**Density and bulk modulus of crystals of space group C2/m that contain sulfur**

To get a feel for how such data can be read, we start from a table of 12 crystals of space group C2/m that contain sulfur. Their density and bulk modulus were calculated with MACE-MPA-0 in MACE. The mean atomic mass is listed only for comparison, since it can be found from the formula without any calculation.

| crystal | density (g/cm³) | mean atomic mass (u) | bulk modulus (GPa) |
|---|---|---|---|
| Pb4Te2SeS | 7.75 | 149 | 41.48 |
| Cd4TeSeS2 | 6.35 | 90 | 52.74 |
| CdBiS2I | 5.99 | 102 | 26.17 |
| V2NiS4 | 4.62 | 41 | 80.88 |
| Ge2SnS3 | 4.54 | 60 | 54.02 |
| Rb2LaLuS4 | 4.42 | 77 | 38.38 |
| BaSc2ZrS4 | 4.16 | 56 | 58.55 |
| TiMo2SnS8 | 4.13 | 51 | 45.36 |
| Mg6Se5S | 3.91 | 48 | 62.65 |
| Sr6Si2SO | 3.54 | 63 | 35.89 |
| Al2NiS4 | 3.42 | 34 | 76.35 |
| Li2YScS4 | 2.97 | 34 | 47.43 |

Reading down the column, we find that the bulk modulus is highest for V2NiS4, at 80.88 GPa, and lowest for CdBiS2I, at 26.17 GPa. In most cases, the crystal with the higher bulk modulus of a pair is also the one whose mean atomic mass is lower, so one property tends to fall as the other rises. The comparison of BaSc2ZrS4 with Li2YScS4 goes against the trend. Although BaSc2ZrS4 has the higher bulk modulus of the two, 58.55 GPa rather than 47.43 GPa, its mean atomic mass is higher: 56 u against 34 u.